For 10 crystals of space group R3m that contain carbon, we calculated the minimum optical phonon frequency and elastic constant C13 with PET-OMat-S, using UPET, and collect the results here.

```
crystal,min. optical phonon at Γ (cm⁻¹),C13 (GPa)
HfNb4C2N3,81.8,213
Si7Ge2C,65.7,44
Si3Ge2Sn2C3,56.8,50
HfWCN,112.4,197
ZnAl3C3,114.5,76
GaMo2C,117.0,148
Hf3V2CN4,79.2,149
Si6SnC7,76.2,58
Ge2Pb5C3,12.9,15
GeSnC12,41.5,39
```

Broadly, a higher elastic constant C13 goes with a higher minimum optical phonon frequency in this set. HfNb4C2N3 runs against this trend: its elastic constant C13 is higher than that of GaMo2C (213 GPa against 148 GPa), yet its minimum optical phonon frequency, at 81.8 cm⁻¹, is lower than the 117.0 cm⁻¹ of GaMo2C. Another exception is Hf3V2CN4. Compared with ZnAl3C3, it has a higher elastic constant C13, 149 GPa against 76 GPa, yet a minimum optical phonon frequency that is lower, 79.2 cm⁻¹ against 114.5 cm⁻¹. The highest minimum optical phonon frequency in the table belongs to GaMo2C (117.0 cm⁻¹), the lowest to Ge2Pb5C3 (12.9 cm⁻¹).